This table collects calculated mean nearest-neighbour distance and band gap for 15 crystals of three elements, obtained with r2SCAN+D3(BJ) as implemented in VASP 6.6.1.

```
crystal,mean nearest-neighbour distance (Å),band gap (eV)
NbMoSe4 (P-6m2),2.5612,0.00
KBiO2 (R-3m),2.5065,1.19
SiGeS4 (I4_1/a),2.1558,1.47
HgPbTe2 (R3m),2.8905,0.59
GaB3N4 (Imm2),1.5010,1.93
W4Te3Se5 (Cm),2.5766,1.01
Hf2SeS3 (P-3m1),2.5559,1.07
Bi3SbS8 (Cm),2.4053,1.36
LiC2N3 (Cmcm),1.3594,4.32
ZrHfS4 (P3m1),2.5485,1.26
Al2Ge4O11 (P-1),1.7370,2.89
Sc6Te7Se2 (C2/m),2.7529,0.97
B5Sb3N8 (P3m1),1.7757,0.00
HgSbAs (R3m),2.9048,0.00
SbSCl (Pnma),2.5920,1.86
```

On the whole, the mean nearest-neighbour distance runs against the band gap, with a larger band gap usually accompanied by a smaller mean nearest-neighbour distance. Compared with B5Sb3N8, SbSCl has the larger band gap (1.86 eV against 0.00 eV), but its mean nearest-neighbour distance, 2.5920 Å, is larger than the 1.7757 Å of B5Sb3N8.